Calculated effective hole mass, minimum direct gap and effective electron mass for crystals that contain lead

The values in this table are effective hole mass, minimum direct gap and effective electron mass for 6 crystals that contain lead, calculated in PySCF at the PBEsol level. Before these calculations, the structures had been relaxed with a different method, r2SCAN.

| crystal | hole mass (mₑ) | minimum direct gap (eV) | electron mass (mₑ) |
|---|---|---|---|
| CsPbBrCl2 (P4/mmm) | 0.2 | 1.46 | 0.193 |
| CsPbI2Br (P4/mmm) | 0.1 | 1.19 | 0.152 |
| PbCl2 (Pnma) | 2.0 | 3.79 | 0.951 |
| PbTe (P6_3/mmc) | 0.2 | 0.84 | 0.133 |
| ZnPbSeS (P3m1) | 0.6 | 1.06 | 0.619 |
| Sr2HfPbO6 (Fm-3m) | 1.2 | 2.61 | 0.316 |

Looking at the effective electron mass, the range runs from 0.133 mₑ for PbTe up to 0.951 mₑ for PbCl2. Crystals with a larger effective electron mass tend to have a larger effective hole mass as well, though this is a tendency rather than a strict rule. An example that does not fit is CsPbI2Br against PbTe: 0.152 mₑ against 0.133 mₑ in effective electron mass, but 0.1 mₑ against 0.2 mₑ in effective hole mass, so the effective hole mass of CsPbI2Br is smaller.